Below you find the density, lattice parameter c, formation energy and lattice parameter b of 8 crystals of space group Pna2_1 that contain nitrogen. None of these values were measured. They were calculated with PET-OMat-S in UPET 0.3.1.

\begin{tabular}{lrrrr}
\hline
crystal & density (g/cm³) & c (Å) & formation energy (eV/atom) & b (Å) \\
\hline
MgSiN2 & 3.08 & 5.030 & -1.231 & 6.50 \\
BeSiN2 & 3.18 & 4.703 & -1.288 & 5.78 \\
MgGeN2 & 4.29 & 5.226 & -0.632 & 6.66 \\
ZnSiN2 & 4.77 & 5.068 & -0.840 & 6.32 \\
InAlN2 & 5.40 & 5.406 & -0.701 & 6.70 \\
ZnGeN2 & 5.87 & 5.252 & -0.248 & 6.49 \\
ZnSnN2 & 6.32 & 5.541 & -0.018 & 6.81 \\
CdGeN2 & 6.51 & 5.499 & -0.019 & 6.96 \\
\hline
\end{tabular}

There is a tendency in the table. Crystals with a larger lattice parameter b generally show a larger lattice parameter c. It holds for most crystals, but not necessarily for all. Here is one exception. The lattice parameter b of MgSiN2 is 6.50 Å, and that of ZnSiN2 is 6.32 Å. So MgSiN2 has the larger lattice parameter b. But the lattice parameter c of MgSiN2 is smaller: 5.030 Å, compared with 5.068 Å for ZnSiN2. Follow the lattice parameter b along ZnSiN2 6.32 Å, ZnGeN2 6.49 Å, ZnSnN2 6.81 Å. It increases each time the changing element moves one row down its group. Let us compare averages. The 3 crystals that contain silicon have a mean lattice parameter b of 6.20 Å. The rest have a mean lattice parameter b of 6.72 Å.